### Data set: shear modulus, formation energy and volume per atom of crystals that contain palladium

The table below collects the shear modulus, formation energy and volume per atom for 18 crystals that contain palladium. Every value comes from a MACE-MPA-0 calculation carried out in MACE.

<table>
<tr><th>crystal</th><th>structure</th><th>shear modulus (GPa)</th><th>formation energy (eV/atom)</th><th>volume per atom (Å³)</th></tr>
<tr><td>Ti4Ni3PdSi4</td><td>Pm</td><td>84.47</td><td>-0.84</td><td>13.679</td></tr>
<tr><td>BaCaPd4As4</td><td>I4/mmm</td><td>24.83</td><td>-0.73</td><td>20.747</td></tr>
<tr><td>NiPdIr2Si4</td><td>Pm</td><td>75.73</td><td>-0.59</td><td>14.033</td></tr>
<tr><td>Pd5PtGe3</td><td>Amm2</td><td>43.12</td><td>-0.53</td><td>15.569</td></tr>
<tr><td>TiAgPd2</td><td>Pmmn</td><td>48.11</td><td>-0.42</td><td>15.854</td></tr>
<tr><td>Ag2PdSn</td><td>Pm</td><td>20.53</td><td>-0.18</td><td>18.362</td></tr>
<tr><td>Ni5Cu4Pd3Sn4</td><td>Pmmm</td><td>51.72</td><td>-0.18</td><td>14.311</td></tr>
<tr><td>Ta2AuPd</td><td>Pmmm</td><td>68.36</td><td>-0.17</td><td>16.884</td></tr>
<tr><td>ZnCo3PdPt3</td><td>P4mm</td><td>91.18</td><td>-0.17</td><td>13.739</td></tr>
<tr><td>Fe2Pd3Pt3</td><td>P4mm</td><td>89.49</td><td>-0.16</td><td>14.899</td></tr>
<tr><td>FePd3</td><td>Pmmm</td><td>60.17</td><td>-0.08</td><td>14.789</td></tr>
<tr><td>Ag2Hg4Pd3</td><td>Fmm2</td><td>20.02</td><td>-0.06</td><td>18.744</td></tr>
<tr><td>CoNiPdPt</td><td>Pmmm</td><td>85.82</td><td>-0.01</td><td>13.443</td></tr>
<tr><td>NiPd</td><td>P4/nmm</td><td>69.80</td><td>0.01</td><td>13.268</td></tr>
<tr><td>CoPd5</td><td>C2/m</td><td>55.83</td><td>0.02</td><td>14.875</td></tr>
<tr><td>Ni3Pd</td><td>Cu3Au type</td><td>88.56</td><td>0.04</td><td>12.126</td></tr>
<tr><td>Co3Pd</td><td>P-6m2</td><td>86.74</td><td>0.08</td><td>12.198</td></tr>
<tr><td>CoNiPd</td><td>P-6m2</td><td>71.02</td><td>0.11</td><td>12.782</td></tr>
</table>

Of all entries, ZnCo3PdPt3 has the highest shear modulus, at 91.18 GPa, while Ag2Hg4Pd3 has the lowest shear modulus, at 20.02 GPa. A higher shear modulus mostly goes together with a smaller volume per atom in this set, with some exceptions. One departure from this trend is Fe2Pd3Pt3: its shear modulus of 89.49 GPa is higher than that of NiPd (69.80 GPa), yet its volume per atom, 14.899 Å³, is larger than the 13.268 Å³ of NiPd. In addition, the data set shows ZnCo3PdPt3 with a higher shear modulus than CoNiPd (91.18 GPa and 71.02 GPa, respectively), and ZnCo3PdPt3 still ends up with a larger volume per atom, 13.739 Å³ as opposed to 12.782 Å³. For the 3 crystals that contain silver, the mean shear modulus comes to 29.55 GPa, against 69.79 GPa for the other entries.